I ran revTPSS calculations in VASP 6.6.1 for 9 crystals that contain sulfur. The table gives their band gaps. The crystal structures had been relaxed beforehand with PBEsol, a different method from the one used here. Mean atomic mass needs no calculation here. The formula alone gives it.

| crystal | mean atomic mass (u) | band gap (eV) |
|---|---|---|
| Pb4Te3S (Pm) | 155.5 | 0.476 |
| BiSbTe2S (R3m) | 123.6 | 0.000 |
| Cd2SeS (P3m1) | 84.0 | 0.958 |
| Cd6SeS5 (P-4m2) | 76.1 | 1.133 |
| InAgS2 (I-42d) | 71.7 | 0.451 |
| MgCd2SeS2 (P3m1) | 65.4 | 1.282 |
| BaZnSO (Cmcm) | 62.7 | 2.273 |
| Cu2SnS3 (Cm) | 57.0 | 0.000 |
| LiGaSeS (P2/m) | 46.9 | 0.950 |

In this set, the mean atomic mass doesn't follow the band gap in any clear direction.